**Films that contain gold and their surface energy and mean nearest-neighbour distance**

Each row of the table is one of 7 films that contain gold. The columns give the surface energy and mean nearest-neighbour distance from LDA calculations. SIESTA 5.4.2 was used for all of them.

| crystal | crystal structure | film | surface energy (J/m²) | mean nearest-neighbour distance (Å) |
|---|---|---|---|---|
| MgAu(110) | CsCl type | 11.5 Å | 1.286 | 2.77 |
| AuSn(11-20) | NiAs type | 4.3 Å | 0.963 | 2.74 |
| MnAu2(001) | I4/mmm | 8.7 Å | 2.154 | 2.71 |
| Zr2AuIrSn2(11-20) | R3m | 9.0 Å | 2.091 | 2.66 |
| AuPt(11-20) | WC type | 6.9 Å | 2.215 | 2.65 |
| CuAuSn(100) | I4/mmm | 8.2 Å | 1.332 | 2.61 |
| AuGe2(311) | fluorite | 9.3 Å | 0.837 | 2.58 |

The mean nearest-neighbour distance does not follow the surface energy in any clear way. Neither rises nor falls with the other. The largest mean nearest-neighbour distance in the table is that of MgAu(110). The smallest is that of AuGe2(311).